The calculations cover 11 crystals of three elements. They were run with PET-OMAD-S in UPET 0.3.1. The table collects the resulting Young's modulus and minimum optical phonon frequency.

| crystal | structure | Young's modulus (GPa) | min. optical phonon at Γ (cm⁻¹) |
|---|---|---|---|
| RbPbI3 | cubic perovskite | 17.25 | -32.7 |
| SrMgTe4 | P2_1/c | 31.04 | 16.0 |
| In5Sb3As2 | R3m | 54.44 | 26.6 |
| AlIn4Sb5 | Cm | 52.73 | 37.9 |
| Ag3Au3Sn2 | Pmm2 | 39.45 | 38.0 |
| Ga7P3N4 | R3m | 146.29 | 46.2 |
| AgAu2Pt3 | Amm2 | 141.56 | 47.0 |
| Al7Sb4As3 | Cm | 78.40 | 53.1 |
| GaB2P3 | I-4m2 | 195.61 | 130.7 |
| Ta3MoN4 | P-6m2 | 479.60 | 142.7 |
| FeSeS | Pmn2_1 | 265.95 | 157.6 |

The minimum optical phonon frequency and the Young's modulus tend to go together. A higher minimum optical phonon frequency mostly comes with a higher Young's modulus. Ag3Au3Sn2 and In5Sb3As2 do not fit the tendency. Ag3Au3Sn2 has a higher minimum optical phonon frequency (38.0 cm⁻¹, against 26.6 cm⁻¹ for In5Sb3As2). Its Young's modulus is lower all the same (39.45 GPa, against 54.44 GPa).

Al7Sb4As3 and Ga7P3N4 give another counterexample. Here Al7Sb4As3 has a higher minimum optical phonon frequency than Ga7P3N4, at 53.1 cm⁻¹ versus 46.2 cm⁻¹. But the Young's modulus of Al7Sb4As3 is lower, at 78.40 GPa versus 146.29 GPa. The highest minimum optical phonon frequency in the table is that of FeSeS. The lowest is that of RbPbI3.

Negative values in the phonon table are not physical frequencies. They represent imaginary frequencies. An imaginary frequency tells us that the structure cannot remain stable as it is.